Using VASP with LAK, we computed the minimum direct gaps of 14 crystals of space group I4_1/amd. The table summarizes the results. Geometries were relaxed with PBEsol before the runs reported here. Mean atomic masses come from the chemical formulas, not from the calculations.

| crystal | minimum direct gap (eV) | mean atomic mass (u) |
|---|---|---|
| LuPO4 | 6.90 | 45.0 |
| ScPO4 | 5.72 | 23.3 |
| ZrSiO4 | 5.61 | 30.6 |
| GeO2 | 3.92 | 34.9 |
| TiO2 | 3.07 | 26.6 |
| BiVO4 | 3.03 | 54.0 |
| SrCrO4 | 2.66 | 33.9 |
| ScInN2 | 2.65 | 46.9 |
| CaCrO4 | 2.52 | 26.0 |
| CrCdO4 | 2.48 | 38.1 |
| YInN2 | 2.25 | 57.9 |
| ScAlN2 | 1.75 | 25.0 |
| BaLi4N2 | 1.53 | 27.6 |
| NaBiS2 | 1.43 | 74.0 |

Here the minimum direct gap does not follow the mean atomic mass in any obvious way. The largest minimum direct gap in the table belongs to LuPO4 (6.90 eV), the smallest to NaBiS2 (1.43 eV).